## Crystals that contain gallium compared by minimum direct gap and volume per atom

We calculate the minimum direct gap and volume per atom of 20 crystals that contain gallium. We use PBEsol+D3 and run the calculations in GPAW 26.7.0. The table below shows the results. The formula fixes the mean atomic mass. The calculations do not produce it.

```
crystal,structure,minimum direct gap (eV),mean atomic mass (u),volume per atom (Å³)
AlGa3Sb4,P3m1,0.192,90,28.3
Ga2TeSe,P3m1,0.266,87,26.3
GaIn2P3,Imm2,0.902,65,23.2
Ga4Se3S,P3m1,0.941,68,23.1
GaInS2,P-3m1,1.000,62,23.0
GaAs,wurtzite,0.497,72,22.6
GaAs,zinc blende,0.507,72,22.6
GaAlAs2,Pmn2_1,1.227,62,22.6
Ga4SbP3,P-43m,0.415,62,22.1
Ga4As3P,Pm,0.740,67,22.0
AlGa3As2P2,Cm,1.282,56,21.4
GaP,zinc blende,1.794,50,20.3
AlGa2P3,Cm,1.496,43,20.3
Al2GaP3,P3m1,2.109,36,20.3
GaBP2,R3m,1.132,36,15.7
GaN,zinc blende,1.646,42,11.7
AlGa2N3,Cm,2.478,35,11.3
GaAlN2,Pmn2_1,2.690,31,11.1
GaAl3N4,P-4m2,3.294,26,10.7
GaB2PN2,I-4m2,0.749,25,9.6
```

As a rule, a higher mean atomic mass comes with a smaller minimum direct gap. The rule is a tendency, not a law. GaB2PN2 has a mean atomic mass of 25 u and a minimum direct gap of 0.749 eV. GaP has a higher mean atomic mass, 50 u. Its minimum direct gap, 1.794 eV, is nonetheless larger. This pair goes against the trend.

The 5 crystals that contain nitrogen have a mean minimum direct gap of 2.171 eV. The others have a mean of 0.967 eV. The minimum direct gap ranges from 0.192 eV for AlGa3Sb4 to 3.294 eV for GaAl3N4.